## Density and volume per atom of crystals that contain potassium

The table lists the density and volume per atom of 16 crystals that contain potassium, calculated with PET-OMat-S in UPET. The formula alone fixes the mean atomic mass, so it is not a result of the calculations.

| crystal | density (g/cm³) | mean atomic mass (u) | volume per atom (Å³) |
|---|---|---|---|
| CsKTe3 (Cmc2_1) | 4.2 | 111 | 44.062 |
| K6SbPTe8 (Amm2) | 3.7 | 88 | 39.704 |
| K4MnZnTe4 (I222) | 3.5 | 79 | 37.115 |
| K3BrCl2 (P-6m2) | 2.2 | 45 | 34.326 |
| KLaAs (Imm2) | 4.4 | 84 | 31.958 |
| KPtS6I (P-31c) | 3.6 | 61 | 28.455 |
| RbKLu2S4 (C2/m) | 4.8 | 75 | 25.805 |
| KNa3Ga6 (I4mm) | 3.4 | 53 | 25.548 |
| KCoS2 (C2/c) | 2.8 | 41 | 23.865 |
| K3ScF6 (Fm-3m) | 2.4 | 28 | 18.799 |
| KBaHf2O6 (Fm-3m) | 7.1 | 63 | 14.700 |
| KW3O9 (P6mm) | 6.4 | 57 | 14.601 |
| KScZr2O6 (Amm2) | 4.2 | 36 | 14.417 |
| K2NaAlH6 (Fm-3m) | 1.7 | 13 | 13.405 |
| KMgF3 (cubic perovskite) | 3.0 | 24 | 13.313 |
| KLaTaFeO6 (F-43m) | 6.8 | 51 | 12.409 |

Of all entries, CsKTe3 has the largest volume per atom (44.062 Å³) and KLaTaFeO6 the smallest (12.409 Å³). In most cases, the crystals with the larger volume per atom also have the higher mean atomic mass.

Exceptions exist. For K3BrCl2, the volume per atom is 34.326 Å³ and the mean atomic mass 45 u, for KBaHf2O6 they are 14.700 Å³ and 63 u, so the volume per atom of K3BrCl2 is larger while its mean atomic mass is lower. The 3 crystals that contain tellurium have a mean volume per atom of 40.294 Å³, the others one of 20.892 Å³.